The ionisation energy and band gap of 9 films with (11-20) faces were computed in VASP 6.6.1 at the HSE03 level and are listed here. Before these calculations, all structures had been relaxed with PBEsol.

```
crystal,crystal structure,film,ionisation energy (eV),band gap (eV)
SrCaAl4Si4(11-20),–,"8 Å, Ca at the surface",4.2,0.82
GeSnTeSe(11-20),R3m,4.2 Å,4.9,1.13
Ge2SnSe2S(11-20),P3m1,4.0 Å,5.1,1.42
CdO(11-20),wurtzite,7.3 Å,6.7,1.68
CdPbSeS(11-20),R3m,8.2 Å,5.2,1.78
In3SbAsP(11-20),P3m1,4.4 Å,5.4,1.93
Si2Ge(11-20),P3m1,"3.9 Å, H-capped",5.4,2.68
LiAlS2(11-20),P3m1,11.3 Å,6.6,3.20
AgHF2(11-20),R-3m,5.6 Å,7.1,3.69
```

Crystals with a higher ionisation energy mostly have a larger band gap as well. Compare CdO(11-20) with Si2Ge(11-20): the ionisation energy is 6.7 eV against 5.4 eV, while the band gap is 1.68 eV against 2.68 eV, so CdO(11-20) has the smaller band gap despite the higher ionisation energy. At 3.69 eV, the band gap of AgHF2(11-20) is the largest in the set, and at 0.82 eV, that of SrCaAl4Si4(11-20) is the smallest. With almost equal ionisation energies of 6.7 eV and 6.6 eV, the crystals CdO(11-20) and LiAlS2(11-20) still differ in band gap, at 1.68 eV and 3.20 eV.